Results for tin-doped crystals: distance to the site's neighbours and change in volume per atom

The table lists distance to the site's neighbours and change in volume per atom for 9 tin-doped crystals. We compute all values with PET-OMat-S in UPET.

```
crystal    crystal structure                                                                defect  mean distance to neighbours (Å)  change in volume (%)
Ni3Pb2S2                R-3m  Sn-doped, −1.5% biaxial strain in the (0001) plane, cell of 28 atoms                             2.68                  -1.1
Ga4SbAs2P                I-4                                            Sn-doped, cell of 32 atoms                             2.60                   0.1
Al3In2As5               Imm2                                            Sn-doped, cell of 30 atoms                             2.66                   0.4
Zn3CdO4                   Pm   Sn-doped, −1.5% biaxial strain in the (001) plane, cell of 32 atoms                             2.13                   0.9
HfTaSi                  Fmmm                                            Sn-doped, cell of 36 atoms                             3.15                   0.9
TaNbO5                  Pmm2                                            Sn-doped, cell of 28 atoms                             2.05                   1.1
Al2GaAsP2               Imm2                                            Sn-doped, cell of 30 atoms                             2.58                   1.5
GaN                 wurtzite                                            Sn-doped, cell of 36 atoms                             2.07                   1.7
CsAlO2                 Fd-3m                                            Sn-doped, cell of 32 atoms                             1.97                   3.4
```

The change in volume per atom and the distance to the site's neighbours tend to move in opposite directions: a larger change in volume per atom usually comes with a smaller distance to the site's neighbours. Not every pair follows the pattern. For Sn-doped HfTaSi and Sn-doped Ga4SbAs2P, the changes in volume per atom are 0.9 % and 0.1 %, so Sn-doped HfTaSi has the larger change in volume per atom, yet the distances to the site's neighbours are 3.15 Å and 2.60 Å, and the distance to the site's neighbours of Sn-doped HfTaSi is the larger one.